Crystals of space group Cm, with minimum optical phonon frequency and effective electron mass

Given below are minimum optical phonon frequency and effective electron mass of 8 crystals of space group Cm, as calculated with PBE using VASP. No calculation was needed for the mean atomic mass, which follows directly from the formula.

```
crystal      min. optical phonon at Γ (cm⁻¹)  electron mass (mₑ)  mean atomic mass (u)
MgMnO2                                128.32                0.33                 27.81
Al3In2As4P                             53.05                0.07                 64.12
ZnCdHg2S4                              23.55                0.05                 88.40
ScAlGa2O6                              93.10                0.35                 30.74
AlGa6As5P2                             64.62                0.05                 62.99
AlGaSbAs                               43.41                0.05                 73.35
Cs2Rb2Se3S3                            29.99                0.67                 76.98
Al2GaIn2P5                             62.20                0.12                 50.82
```

A higher minimum optical phonon frequency mostly goes with a lower mean atomic mass here. Compare AlGa6As5P2 (minimum optical phonon frequency 64.62 cm⁻¹, mean atomic mass 62.99 u) with Al2GaIn2P5 (minimum optical phonon frequency 62.20 cm⁻¹, mean atomic mass 50.82 u). AlGa6As5P2 has the higher minimum optical phonon frequency, yet the higher mean atomic mass. MgMnO2 has the highest minimum optical phonon frequency in the table, at 128.32 cm⁻¹. ZnCdHg2S4 has the lowest, at 23.55 cm⁻¹.